The volume per atom, lattice parameter b and density of 10 crystals of space group P2_1/m that contain nickel were calculated with PET-MAD-S 1.6, using UPET, and are collected in the table. The mean atomic mass column is obtained from the formula, not from the calculations.

```
crystal   volume per atom (Å³)  mean atomic mass (u)  b (Å)  density (g/cm³)
NiPtGe2                   14.9                   100  3.609           11.101
NiPtSiGe                  14.3                    89  3.536           10.327
Ni3Te2                    17.2                    86  3.798            8.310
NiPdGe2                   14.8                    78  3.502            8.718
NiRuGe2                   14.1                    76  3.151            9.001
NiCu2Ag                   12.8                    73  2.653            9.556
NiPdSi2                   13.4                    55  3.377            6.860
Ni2SiGe                   12.6                    55  3.354            7.172
TiNi                      13.6                    53  3.967            6.497
FeNiB2                     7.8                    34  2.968            7.286
```

The density and the mean atomic mass tend to rise together. NiCu2Ag and Ni3Te2 go against this: NiCu2Ag has the higher density (9.556 g/cm³ against 8.310 g/cm³), yet its mean atomic mass is lower (73 u against 86 u).

Why is Ni3Te2 less dense than NiCu2Ag when its atoms are heavier? They take up more room, 17.2 Å³ per atom compared with 12.8 Å³. Likewise, FeNiB2 and NiPdSi2 do not follow the pattern. FeNiB2 has the higher density, 7.286 g/cm³ against 6.860 g/cm³. Its mean atomic mass, however, is lower than the one obtained for NiPdSi2: 34 u compared with 55 u. The heavier atoms of NiPdSi2 would by themselves raise its density, but each occupies 13.4 Å³ against 7.8 Å³ in FeNiB2, and this makes NiPdSi2 the less dense crystal. Of all the entries, NiPtGe2 has the highest density, at 11.101 g/cm³. The lowest is that of TiNi, at 6.497 g/cm³.